The data cover 8 crystals of space group Pm that contain tellurium. For each one the table gives the mean nearest-neighbour distance and lattice parameter b. We calculated them with PBE+D3(BJ), using GPAW.

\begin{tabular}{lrr}
\hline
crystal & mean nearest-neighbour distance (Å) & b (Å) \\
\hline
BiSb3Te6 & 3.0234 & 4.2908 \\
GaGeSnSb3Te8 & 2.9150 & 4.1506 \\
Mo4Te7S & 2.6631 & 3.4067 \\
GeSnTe2S2 & 2.6593 & 3.8252 \\
W4As3Te2I3 & 2.6347 & 3.4416 \\
W4As3Te2Br3 & 2.6018 & 3.3261 \\
W4As3Te2Cl3 & 2.5582 & 3.2499 \\
TaReMo2Te4S4 & 2.5028 & 3.3336 \\
\hline
\end{tabular}

The table shows a trend. Where the mean nearest-neighbour distance is larger, the lattice parameter b is mostly larger. The trend does not hold for Mo4Te7S and GeSnTe2S2. Mean nearest-neighbour distance: 2.6631 Å for Mo4Te7S, 2.6593 Å for GeSnTe2S2. Lattice parameter b: 3.4067 Å for Mo4Te7S, 3.8252 Å for GeSnTe2S2. So Mo4Te7S has the larger mean nearest-neighbour distance, but its lattice parameter b is smaller.

The 3 crystals that contain tungsten have a mean lattice parameter b of 3.3392 Å. The others have a mean of 3.8014 Å. Replacing one element by the next one down its group raises the lattice parameter b each time: W4As3Te2Cl3 3.2499 Å, W4As3Te2Br3 3.3261 Å, W4As3Te2I3 3.4416 Å.